## Calculated lattice parameter a and density for crystals with the rock-salt structure

Calculated with SevenNet-0 in SevenNet: lattice parameter a and density for 11 crystals with the rock-salt structure. Mean atomic mass is not a calculated result. It follows from the formula.

| crystal | a (Å) | density (g/cm³) | mean atomic mass (u) |
|---|---|---|---|
| YbTe | 6.3419 | 7.83 | 150.32 |
| YBi | 6.3395 | 7.77 | 148.94 |
| WN | 4.3649 | 15.80 | 98.92 |
| LuN | 4.7550 | 11.68 | 94.49 |
| MoN | 4.3554 | 8.84 | 54.98 |
| GeS | 5.4481 | 4.30 | 52.34 |
| MgSe | 5.5128 | 4.09 | 51.64 |
| MnS | 5.1266 | 4.29 | 43.50 |
| ZnO | 4.3349 | 6.64 | 40.69 |
| CrN | 4.1571 | 6.10 | 33.00 |
| VH | 3.9446 | 5.62 | 25.98 |

Mean atomic mass tends to be higher where lattice parameter a is larger. MgSe and WN go against this: MgSe has the larger lattice parameter a (5.5128 Å against 4.3649 Å) but the lower mean atomic mass (51.64 u against 98.92 u). MnS is another exception: its lattice parameter a is larger than that of MoN (5.1266 Å against 4.3554 Å), yet its mean atomic mass is lower (43.50 u against 54.98 u).